A table of elastic constant C33, shear modulus and density for crystals that contain silicon

I calculated the elastic constant C33, shear modulus and density of 18 crystals that contain silicon with r2SCAN. The program used was VASP. The results are collected in the table.

```
crystal      structure  C33 (GPa)  shear modulus (GPa)  density (g/cm³)
BaMgSi          P4/nmm         54                25.85            3.718
Au2HgSiTe4       I-42m         61                15.95            7.602
CdSiSb2          I-42d         70                25.93            5.244
CdCuAgSiSe4        I-4         72                19.92            5.437
Ba6SiGeO2       P4/mmm         84                27.96            5.138
Cu2HgSiS4        I-42m        102                30.75            5.231
Sr6SiGeO2       P4/mmm        112                41.90            4.253
Ca6SiGeO2       P4/mmm        142                55.59            2.964
Si7Ge            I-42m        164                67.95            2.736
Si6GeSn            R3m        177                58.79            3.396
Si2Ge             P3m1        195                66.04            3.408
Si7C             I-42m        202                85.09            2.527
Rh3Si2Se2         R-3m        263                65.37            7.676
Si5C              P3m1        285                73.29            2.519
InSiCN            P3m1        440               105.03            5.559
SiGeSn2O8        I-4m2        445                88.88            5.844
ZrHfSiGeO8       I-4m2        475               102.11            6.131
SiC              P-6m2        550               173.05            3.044
```

Most crystals with a higher shear modulus also show a higher elastic constant C33. This does not have to hold for every pair. Comparing Si7Ge and Rh3Si2Se2 shows an exception. The shear modulus is higher for Si7Ge (67.95 GPa) than for Rh3Si2Se2 (65.37 GPa). The elastic constant C33, however, is lower for Si7Ge (164 GPa) than for Rh3Si2Se2 (263 GPa). We should keep one limit in mind. These calculations cannot tell whether each crystal can actually be made. Some are only known on paper.